Calculated values for films with (110) faces: work function and density of states near the Fermi level

Collected below are the work function and density of states near the Fermi level of 9 films with (110) faces, obtained from PBE calculations carried out with GPAW. For the structures themselves, a prior relaxation with PBEsol was used.

| crystal | crystal structure | film | work function (eV) | DOS within 0.2 eV of the Fermi level (states/eV per atom) |
|---|---|---|---|---|
| MoB4(110) | Immm | 10.1 Å | 5.043 | 0.242 |
| Sr3CaCd2P3Br3(110) | – | 9 Å, Cd at the surface | 3.905 | 0.332 |
| Ta3Al2Si(110) | – | 12 Å, Si at the surface | 3.750 | 0.556 |
| ScInCu2(110) | Heusler | 8.9 Å | 3.951 | 0.572 |
| HfRu(110) | CsCl type | 11.4 Å | 4.315 | 0.579 |
| V2Ni3Pt3Si3Ge(110) | – | 7 Å, V at the surface | 4.723 | 0.803 |
| Al2CoRu(110) | Heusler | 8.2 Å | 4.749 | 0.871 |
| ScZrCu2(110) | P4/mmm | 9.0 Å | 3.608 | 1.183 |
| IrRu(110) | P4/mmm | 11.4 Å | 5.240 | 1.194 |

No clear relation between density of states near the Fermi level and work function emerges from this table. Similar as they are in density of states near the Fermi level (1.183 states/eV per atom for ScZrCu2(110), 1.194 states/eV per atom for IrRu(110)), these two crystals are far apart in work function (3.608 eV and 5.240 eV). No crystal in the table exceeds IrRu(110) in density of states near the Fermi level (1.194 states/eV per atom), and none falls below MoB4(110) (0.242 states/eV per atom).